The table below lists the Young's modulus, longitudinal speed of sound and elastic constant C44 of 18 crystals that contain aluminium, all calculated with PET-OMat-S in UPET 0.3.1.

```
crystal	structure	Young's modulus (GPa)	longitudinal speed of sound (km/s)	C44 (GPa)
AlGa2BN4	P-42m	343.3	9.0	179.89
YAlN2	P-3m1	245.0	7.7	113.09
Al2In3BN6	P31m	203.7	6.9	71.63
ScAl2BiO6	R3	226.1	6.7	80.13
Al5Ni2	R-3m	120.8	6.4	49.31
TiAlCu	I4mm	155.5	6.2	99.92
Al3Co2Ir	P4/mmm	275.0	6.2	129.32
Al2CoNi5	I4/mmm	203.4	6.1	119.50
TiAl2Co	R-3m	108.0	6.0	45.92
TiAl2Cu	R3m	100.9	5.8	43.49
Al3NiPt	P3m1	193.4	5.7	78.97
AlGa2In3P6	P31m	94.9	5.3	32.21
Al2TlP3	I-4m2	94.8	5.3	49.97
Al4CoNiPt2	I4mm	132.4	4.9	89.88
Al5CoAg2	P-3m1	75.1	4.8	22.47
AlIn2Sb2P	P3m1	59.5	4.0	20.36
AlAg7	Fm-3m	69.1	3.7	39.04
AlGa2In3Sb6	P31m	54.2	3.6	18.11
```

A quick scan shows that the Young's modulus ranges from 54.2 GPa for AlGa2In3Sb6 up to 343.3 GPa for AlGa2BN4. Next, compare elastic constant C44 and Young's modulus. In this table, a higher elastic constant C44 usually goes along with a higher Young's modulus. Looking closely, TiAlCu and Al2In3BN6 do not fit the pattern. The elastic constant C44 is 99.92 GPa for TiAlCu and 71.63 GPa for Al2In3BN6, while the Young's modulus is 155.5 GPa for TiAlCu and 203.7 GPa for Al2In3BN6, so the Young's modulus of TiAlCu is lower.